## Silicon-doped crystals: distance to the site's neighbours, maximum gap near the Fermi level and change in volume per atom

None of the values below were measured. The distance to the site's neighbours, maximum gap near the Fermi level and change in volume per atom of these 10 silicon-doped crystals were calculated with PBEsol in Quantum ESPRESSO.

| crystal | crystal structure | defect | mean distance to neighbours (Å) | max. gap near the Fermi level (eV) | change in volume (%) |
|---|---|---|---|---|---|
| BN | wurtzite | Si-doped, cell of 36 atoms | 1.7059 | 4.483 | 3.07 |
| Ga3AlN4 | P-43m | Si-doped, cell of 32 atoms | 1.7835 | 2.295 | -0.11 |
| GaN | wurtzite | Si-doped, cell of 36 atoms | 1.7872 | 1.907 | 0.01 |
| Al5InN6 | P3m1 | Si-doped, cell of 48 atoms | 1.8051 | 1.173 | -0.18 |
| AlCuO2 | R-3m | Si-doped, cell of 28 atoms | 1.8090 | 1.494 | -0.08 |
| GeO2 | Pbcn | Si-doped, cell of 24 atoms | 1.8117 | 2.264 | -2.18 |
| Sc2GaInN4 | P3m1 | Si-doped, cell of 32 atoms | 1.8251 | 1.435 | -0.27 |
| AlBN2 | P-4m2 | Si-doped, cell of 32 atoms | 2.0164 | 1.399 | 5.67 |
| Tl3AsS3 | R3m | Si-doped, cell of 28 atoms | 2.0534 | 0.655 | -0.18 |
| KAlTe2 | I4/mcm | Si-doped, −2% biaxial strain in the (001) plane, cell of 32 atoms | 2.6644 | 1.016 | 0.04 |

Looking at change in volume per atom alone, Si-doped AlBN2 leads with 5.67 %, and Si-doped GeO2 trails with -2.18 %. In this table, distance to the site's neighbours and change in volume per atom show no clear relation to each other. On average, the change in volume per atom comes to 1.36 % for the 6 crystals that contain nitrogen, and to -0.60 % for the rest.